Results for lattice parameter a, elastic constant C33 and elastic constant C13 of crystals with the wurtzite structure

In the table that follows, 10 crystals with the wurtzite structure are listed together with their lattice parameter a, elastic constant C33 and elastic constant C13, as calculated with PBE in GPAW.

\begin{tabular}{lrrr}
\hline
crystal & a (Å) & C33 (GPa) & C13 (GPa) \\
\hline
InN & 3.5729 & 210.8 & 77.5 \\
SiC & 3.0966 & 531.9 & 52.3 \\
BeS & 3.4463 & 212.8 & 36.5 \\
GaP & 3.9092 & 172.1 & 34.3 \\
InP & 4.1978 & 121.8 & 31.4 \\
CuBr & 4.0537 & 70.5 & 31.1 \\
InAs & 4.3566 & 99.3 & 25.8 \\
MgTe & 4.6057 & 55.9 & 23.4 \\
InSb & 4.6620 & 76.9 & 19.6 \\
InBi & 4.8228 & 61.0 & 16.9 \\
\hline
\end{tabular}

As a rule, though not without exceptions, the crystals with the higher elastic constants C13 are those with the smaller lattice parameters a. Comparison of InN with SiC shows a departure from this pattern. The elastic constant C13 of InN is higher (77.5 GPa compared with 52.3 GPa), whereas its lattice parameter a is larger (3.5729 Å compared with 3.0966 Å).

The mean lattice parameter a is 4.3224 Å among the 5 crystals that contain indium and 3.8223 Å among the remaining ones. The values of the lattice parameter a extend from 3.0966 Å, obtained for SiC, up to 4.8228 Å, obtained for InBi. In the series InN 3.5729 Å, InP 4.1978 Å, InAs 4.3566 Å, InSb 4.6620 Å, InBi 4.8228 Å, in which a single element is replaced by the next one down its group, the lattice parameter a rises at each step.